### Computed minimum direct gap, minimum optical phonon frequency, volume per atom and maximum zone-centre phonon frequency without LO shift for crystals of space group Cmm2

Table 1 lists the minimum direct gap, minimum optical phonon frequency, volume per atom and maximum zone-centre phonon frequency without LO shift of 15 crystals of space group Cmm2. I calculated all values with PBEsol in the unnamed plane-wave code.

```
crystal       minimum direct gap (eV)  min. optical phonon at Γ (cm⁻¹)  volume per atom (Å³)  max. phonon at Γ, no LO shift (cm⁻¹)
Hf2SiGeO8                       2.739                               67                  10.5                                835.44
Zr2HfTiO8                       2.676                               79                  12.0                                781.57
Zr2SiGeO8                       2.533                              -32                  10.6                                823.04
Ba3Ti2SnO9                      2.526                               89                  13.1                                724.58
Ba3HfTi2O9                      2.477                               90                  13.3                                755.94
HfSiGe2O8                       2.245                               76                   9.8                                855.00
ZrSiGe2O8                       2.226                               53                   9.9                                847.31
Zr2TiGeO8                       2.143                               36                  11.3                                785.34
Mg2TaSb3O12                     1.889                               83                  11.4                                831.27
SiGe2SnO8                       1.742                              144                   9.7                                832.78
BeCd3Se2S2                      1.290                               47                  23.2                                479.37
Mg2Sb3AsO12                     1.046                              108                  10.9                                776.18
Zn2Hg3Pb3Se8                    0.766                              -26                  30.4                                195.97
SiGe2PbO8                       0.764                               96                  10.1                                805.40
Mg3Zn2Hg3Se8                    0.575                               21                  26.1                                301.50
```

I observe a general tendency for the volume per atom to be smaller in crystals whose maximum zone-centre phonon frequency without LO shift is higher, with some exceptions. The trend breaks down for ZrSiGe2O8 relative to SiGe2SnO8. Its maximum zone-centre phonon frequency without LO shift is higher, at 847.31 cm⁻¹ against 832.78 cm⁻¹, but its volume per atom is larger, at 9.9 Å³ against 9.7 Å³. I find the largest volume per atom for Zn2Hg3Pb3Se8 (30.4 Å³) and the smallest volume per atom for SiGe2SnO8 (9.7 Å³). Averaged over the 3 crystals that contain selenium, the volume per atom is 26.6 Å³. For the other crystals the mean is 11.1 Å³.

The table reports imaginary phonon frequencies with a negative sign. As I interpret them, these frequencies mean that the structure is not stable in this form.